## Table of Poisson's ratio, elastic constant C44 and Young's modulus for crystals of three elements

The 13 crystals of three elements in the table are listed with their Poisson's ratio, elastic constant C44 and Young's modulus. These were obtained from calculations with PBEsol in VASP.

```
crystal      structure  Poisson's ratio  C44 (GPa)  Young's modulus (GPa)
GaAl3N4          P-43m             0.26     171.58                    291
TiNbSi           P-62m             0.28     111.58                    241
NbCoSb    half-Heusler             0.33      54.38                    177
YPO4          I4_1/amd             0.31      74.15                    168
ZrAl2Cu         P4/nmm             0.26      59.07                    159
La3InO           Pm-3m             0.27      36.88                    102
YInN2              R3m             0.37      23.55                     96
MgHfSe3            R-3             0.31      28.47                     76
BeAgSb          P6_3mc             0.33      17.45                     61
Ac2ZnPb        Heusler             0.35      22.60                     42
ScAlP2            P3m1             0.41       8.25                     42
Cd5HgTe6          P3m1             0.35      11.57                     37
CsAlF4           I-4m2             0.33       6.96                     18
```

In most cases, a crystal whose Young's modulus is higher also has a higher elastic constant C44. Compare NbCoSb with YPO4: the Young's modulus is 177 GPa and 168 GPa, so NbCoSb has the higher Young's modulus. The elastic constant C44 of NbCoSb (54.38 GPa) is nevertheless lower than that of YPO4 (74.15 GPa). In the table, GaAl3N4 has the highest elastic constant C44, at 171.58 GPa, and CsAlF4 has the lowest elastic constant C44, at 6.96 GPa.